The substitution energy and density of states near the Fermi level of 7 manganese-doped crystals that contain tungsten follow. They were calculated with GPAW 26.7.0, using PBE.

<table>
<tr><th>crystal</th><th>crystal structure</th><th>defect</th><th>substitution energy (eV)</th><th>DOS within 0.4 eV of the Fermi level (states/eV per atom)</th></tr>
<tr><td>TiWSi2</td><td>P-6m2</td><td>Mn-doped, cell of 36 atoms</td><td>-0.4</td><td>0.54</td></tr>
<tr><td>CoWP</td><td>Pnma</td><td>Mn-doped, cell of 24 atoms</td><td>0.0</td><td>0.66</td></tr>
<tr><td>Nb2W</td><td>P-3m1</td><td>Mn-doped, +1% biaxial strain in the (0001) plane, cell of 27 atoms</td><td>0.3</td><td>0.88</td></tr>
<tr><td>WMoSi2Ge2</td><td>P4mm</td><td>Mn-doped, cell of 24 atoms</td><td>0.4</td><td>0.22</td></tr>
<tr><td>WMoSi4</td><td>P4/mmm</td><td>Mn-doped, cell of 24 atoms</td><td>0.4</td><td>0.17</td></tr>
<tr><td>TaW2Si6</td><td>C2/m</td><td>Mn-doped, cell of 27 atoms</td><td>0.4</td><td>0.25</td></tr>
<tr><td>WSi2</td><td>I4/mmm</td><td>Mn-doped, cell of 27 atoms</td><td>0.5</td><td>0.19</td></tr>
</table>

As a rule, the density of states near the Fermi level is lower where the substitution energy is higher. The rule is not strict. Not every pair fits. For Mn-doped Nb2W the substitution energy is 0.3 eV and the density of states near the Fermi level is 0.88 states/eV per atom. For Mn-doped TiWSi2 they are -0.4 eV and 0.54 states/eV per atom. The density of states near the Fermi level of Mn-doped Nb2W is higher, although its substitution energy is higher. The density of states near the Fermi level is highest for Mn-doped Nb2W, 0.88 states/eV per atom, and lowest for Mn-doped WMoSi4, 0.17 states/eV per atom. Each defect is neutral. Its energy assumes atoms are exchanged with the pure elements.